Calculated volume per atom and density of crystals of three elements

Below are 8 crystals of three elements. The volume per atom and density in the table come from PBE calculations run in Quantum ESPRESSO.

| crystal | structure | volume per atom (Å³) | density (g/cm³) |
|---|---|---|---|
| In8AgAu | C222 | 26.00 | 7.814 |
| CaTi4Se8 | R-3m | 24.40 | 4.520 |
| Ta6PdPt | P4/mmm | 17.36 | 16.588 |
| PdPbO2 | Imma | 15.81 | 9.072 |
| Co3NiSi8 | R-3m | 12.90 | 4.937 |
| Zr3CN2 | C2/m | 12.43 | 6.983 |
| ZrTiO2 | P-6 | 11.78 | 6.028 |
| HfNb3C4 | Pm-3m | 11.55 | 9.084 |

Of all entries, In8AgAu has the largest volume per atom (26.00 Å³), while the volume per atom of HfNb3C4 is smallest (11.55 Å³). For this set, knowing the volume per atom tells you little about the density. Density is mass per atom over volume per atom. In units of u and Å³, the ratio times 1.6605 is the density in g/cm³.